# Transverse speed of sound and Young's modulus of crystals that contain indium

Using PET-OMAD-S+D3(BJ) in UPET 0.3.1, we obtained the transverse speed of sound and Young's modulus of 8 crystals that contain indium. The table shows them.

| crystal | structure | transverse speed of sound (km/s) | Young's modulus (GPa) |
|---|---|---|---|
| ScAl3In4N8 | Pm | 3.3 | 160 |
| YSc3InN5 | Cm | 4.7 | 315 |
| GaInAsP | Pmm2 | 2.5 | 83 |
| Sc2AlInN4 | Cm | 4.9 | 333 |
| AlGaIn2As2P2 | Fmm2 | 2.6 | 82 |
| GaIn2AsN2 | Imm2 | 2.6 | 114 |
| AlInAsP | Pmm2 | 2.7 | 82 |
| Ga2In2SbAsP2 | Cm | 2.3 | 72 |

Crystals with a higher transverse speed of sound tend to have a higher Young's modulus. Compare AlGaIn2As2P2 with GaInAsP. The transverse speed of sound of AlGaIn2As2P2 is higher, at 2.6 km/s against 2.5 km/s. But its Young's modulus is lower, at 82 GPa against 83 GPa. The highest transverse speed of sound in the table belongs to Sc2AlInN4 (4.9 km/s). The lowest transverse speed of sound belongs to Ga2In2SbAsP2 (2.3 km/s).